# Lattice parameter b and lattice parameter c for a set of crystals of space group P-1 that contain selenium

In this exercise we examine 7 crystals of space group P-1 that contain selenium. The table reports their lattice parameter b and lattice parameter c, each calculated with PBEsol as implemented in VASP 6.6.1.

| crystal | b (Å) | c (Å) |
|---|---|---|
| RhSb2Se8 | 6.267 | 6.595 |
| PdPt3Se4S4 | 5.653 | 8.158 |
| Na2SnSe3 | 6.933 | 8.317 |
| Tl2SiSe3 | 6.592 | 8.435 |
| K2SnSe3 | 7.561 | 8.670 |
| CsSb2Se4 | 7.088 | 9.669 |
| Na5H7Se4O18 | 7.300 | 9.858 |

The largest lattice parameter c in the table belongs to Na5H7Se4O18 (9.858 Å), the smallest to RhSb2Se8 (6.595 Å). On the whole, crystals with a larger lattice parameter c also have a larger lattice parameter b. Consider, as a counterexample, PdPt3Se4S4 and RhSb2Se8. The lattice parameter c is 8.158 Å for PdPt3Se4S4 and 6.595 Å for RhSb2Se8, whereas the lattice parameter b is 5.653 Å and 6.267 Å, so the lattice parameter b of PdPt3Se4S4 is smaller despite its larger lattice parameter c.